Table: elastic constant C44 and shear modulus of crystals that contain carbon

The following table covers 14 crystals that contain carbon. It shows their calculated elastic constant C44 and shear modulus, obtained with PET-OMat-S in UPET 0.3.1.

```
crystal                C44 (GPa)  shear modulus (GPa)
ScVC2 (R-3m)              173.20                  153
TaNbCN (P-6)              155.82                  153
VAlC2 (R-3m)              144.57                  158
Ti2AlW2C3 (P3m1)          143.18                  137
Ta2MoC3 (I4/mmm)          139.97                  183
Ta5C6 (P6_3/mcm)          127.32                  144
Hf8Al2C3N3 (P3m1)         119.61                  120
Nb2SnC (P6_3/mmc)          95.47                   84
VSi3C4 (P3m1)              76.66                  117
Mg2Ni4RhRuC2 (I4/mmm)      75.20                   85
GePbC2 (P6_3mc)            69.91                   83
Ge7C (P3m1)                40.51                   43
Nb3Mo3CN5 (P4mm)           33.29                   98
HfAlSiC (R3m)              21.71                   49
```

Most crystals with a higher elastic constant C44 also have a higher shear modulus. This is a tendency, not a strict rule. Not every pair fits. Compare ScVC2 (elastic constant C44 173.20 GPa, shear modulus 153 GPa) with Ta2MoC3 (elastic constant C44 139.97 GPa, shear modulus 183 GPa). The elastic constant C44 is higher for ScVC2, and yet the shear modulus is lower. We should keep one limit in mind. These calculations cannot tell us whether every crystal here can actually be made, and some exist only on paper.